**Crystals that contain indium: volume per atom and density**

For this exercise I calculated the volume per atom and density of 18 crystals that contain indium with PBE, running Quantum ESPRESSO, and collected the results in the table below. Unlike the other columns, the mean atomic mass needs no calculation beyond the formula.

```json
[
  {"crystal": "Ga5InP6 (Cm)", "mean atomic mass (u)": 54.1, "volume per atom (Å³)": 21.708, "density (g/cm³)": 4.14},
  {"crystal": "CaIn10Cd (P6/mmm)", "mean atomic mass (u)": 108.4, "volume per atom (Å³)": 30.083, "density (g/cm³)": 5.98},
  {"crystal": "In2TeN (R-3m)", "mean atomic mass (u)": 92.8, "volume per atom (Å³)": 21.036, "density (g/cm³)": 7.33},
  {"crystal": "In7Ni4Sb (R3m)", "mean atomic mass (u)": 96.7, "volume per atom (Å³)": 20.291, "density (g/cm³)": 7.91},
  {"crystal": "In8As3P5 (Pm)", "mean atomic mass (u)": 81.1, "volume per atom (Å³)": 27.523, "density (g/cm³)": 4.90},
  {"crystal": "Hf2InCuO6 (P4/mmm)", "mean atomic mass (u)": 63.1, "volume per atom (Å³)": 13.479, "density (g/cm³)": 7.78},
  {"crystal": "Al2Ga2InAsP4 (Cm)", "mean atomic mass (u)": 50.7, "volume per atom (Å³)": 22.388, "density (g/cm³)": 3.76},
  {"crystal": "GaInAsP (Pmm2)", "mean atomic mass (u)": 72.6, "volume per atom (Å³)": 24.968, "density (g/cm³)": 4.83},
  {"crystal": "Ga2InAs3 (P3m1)", "mean atomic mass (u)": 79.8, "volume per atom (Å³)": 25.746, "density (g/cm³)": 5.15},
  {"crystal": "YSc6InN8 (C2/m)", "mean atomic mass (u)": 36.6, "volume per atom (Å³)": 12.113, "density (g/cm³)": 5.02},
  {"crystal": "InSe (rock salt)", "mean atomic mass (u)": 96.9, "volume per atom (Å³)": 25.923, "density (g/cm³)": 6.21},
  {"crystal": "InAgSn (Cm)", "mean atomic mass (u)": 113.8, "volume per atom (Å³)": 23.659, "density (g/cm³)": 7.99},
  {"crystal": "GaInBN3 (P3m1)", "mean atomic mass (u)": 39.6, "volume per atom (Å³)": 11.159, "density (g/cm³)": 5.89},
  {"crystal": "ScAlGaInS6 (R3)", "mean atomic mass (u)": 44.9, "volume per atom (Å³)": 20.075, "density (g/cm³)": 3.71},
  {"crystal": "Li2InPd (F-43m)", "mean atomic mass (u)": 58.8, "volume per atom (Å³)": 16.412, "density (g/cm³)": 5.95},
  {"crystal": "TaNbIn2Fe4 (R-3m)", "mean atomic mass (u)": 90.9, "volume per atom (Å³)": 14.345, "density (g/cm³)": 10.52},
  {"crystal": "Na7InO4 (Cmmm)", "mean atomic mass (u)": 28.3, "volume per atom (Å³)": 17.898, "density (g/cm³)": 2.63},
  {"crystal": "LiMg2In2Ni3 (P-4m2)", "mean atomic mass (u)": 57.7, "volume per atom (Å³)": 15.375, "density (g/cm³)": 6.23}
]
```

Of all entries, TaNbIn2Fe4 has the highest density, at 10.52 g/cm³, and Na7InO4 the lowest, at 2.63 g/cm³. As a rule, where the density is higher, the mean atomic mass is higher too. There are exceptions, such as LiMg2In2Ni3 and In8As3P5: LiMg2In2Ni3 has the higher density (6.23 g/cm³ against 4.90 g/cm³), yet its mean atomic mass is lower (57.7 u against 81.1 u). The atoms in In8As3P5 are heavier than those in LiMg2In2Ni3, yet In8As3P5 is less dense. The larger volume per atom accounts for this: 27.523 Å³ against 15.375 Å³, and density is simply mean atomic mass over volume per atom.